Gap between filled and empty levels and maximum atomic spin moment across point defects in crystals that contain oxygen

For 20 point defects in crystals that contain oxygen we calculated the gap between filled and empty levels and maximum atomic spin moment with r2SCAN in VASP 6.6.1, and the table collects those values.

| crystal | crystal structure | defect | gap between filled and empty levels (eV) | max. spin moment of an atom (μB) |
|---|---|---|---|---|
| Si2N2O | Cmc2_1 | V-doped, cell of 40 atoms | 1.0 | 0.96 |
| Ta2O5 | Cmmm | Pd-doped, cell of 28 atoms | 0.0 | 0.26 |
| TiO2 | P4_2/mnm | N-doped, cell of 24 atoms | 1.3 | 0.56 |
| ScInSi2O7 | C2 | Sc interstitial, cell of 34 atoms | 0.9 | 0.44 |
| MnFe2O4 | I4_1/amd | Cr-doped, cell of 28 atoms | 0.0 | 4.17 |
| CaH2CClO3 | C2/m | Te-doped, cell of 32 atoms | 0.7 | 0.47 |
| KClO3 | P2_1/m | Te-doped, cell of 40 atoms | 1.1 | 0.23 |
| ZnO | zinc blende | As-doped, cell of 32 atoms | 0.0 | 0.26 |
| MgZn3Cd2O6 | Cm | Cd vacancy (site 1 of 2), cell of 35 atoms | 0.0 | 0.36 |
| Al2O3 | C2/m | Ge-doped, cell of 30 atoms | 0.6 | 0.39 |
| SrAu2O4 | I4_1/a | Au vacancy, cell of 27 atoms | 0.1 | 0.56 |
| HfO2 | P4_2/nmc | Nb-doped, cell of 24 atoms | 0.4 | 0.77 |
| AlGa3O6 | R3 | Al vacancy, cell of 39 atoms | 0.2 | 0.51 |
| MgO2 | Pa-3 | 6.25% B | 0.0 | 0.12 |
| SiGeO4 | C2 | Si vacancy, cell of 35 atoms | 1.3 | 0.72 |
| Si3GeO8 | Cmmm | Bi-doped, cell of 48 atoms | 0.2 | 0.21 |
| NiO | rock salt | 12.5% Au | 0.0 | 1.69 |
| La2MgMnO6 | R-3 | Ca-doped, cell of 40 atoms | 2.6 | 2.79 |
| MnO | R-3m | O interstitial, cell of 29 atoms | 0.4 | 4.45 |
| BaSrHf2O6 | Cmmm | 25% Fe | 0.0 | 3.56 |

- For maximum atomic spin moment, the two ends are the O interstitial in MnO at 4.45 μB and MgO2 with 6.25% B at 0.12 μB.
- Gap between filled and empty levels and maximum atomic spin moment don't seem to be connected in any clear way for these crystals.
- Averaged over the 3 crystals that contain manganese, the maximum atomic spin moment is 3.80 μB, while the others come to 0.71 μB.